**Bulk modulus and Young's modulus for crystals that contain sulfur**

For 11 crystals that contain sulfur, the bulk modulus and Young's modulus were calculated in SIESTA at the LDA level and are listed in the table. Unlike the other columns, the mean atomic mass needs no calculation and follows from the formula.

```
crystal              bulk modulus (GPa)  mean atomic mass (u)  Young's modulus (GPa)
Cd2SO (P4/mmm)                      116                  68.2                 117.28
BaLi2S2 (P-3m1)                      44                  43.1                  70.52
Mg2TeS (Cm)                          40                  52.1                  33.29
CdS (wurtzite)                       76                  72.2                  48.27
In2SeS (P-6m2)                       35                  85.2                  45.48
Li2S (antifluorite)                  44                  15.3                  81.87
Cd3SeS2 (P-3m1)                      88                  80.1                 100.83
TaWS4 (P-6m2)                        70                  82.2                 110.91
BiSbS3 (R3m)                         51                  85.4                  79.84
In2SeS (P-3m1)                       33                  85.2                  43.18
MgS (zinc blende)                    58                  28.2                  47.63
```

The bulk modulus mostly follows the Young's modulus. A crystal whose Young's modulus is higher usually also has a higher bulk modulus. Li2S and CdS break the pattern. Li2S has the higher Young's modulus, 81.87 GPa to 48.27 GPa, but its bulk modulus is lower, 44 GPa to 76 GPa.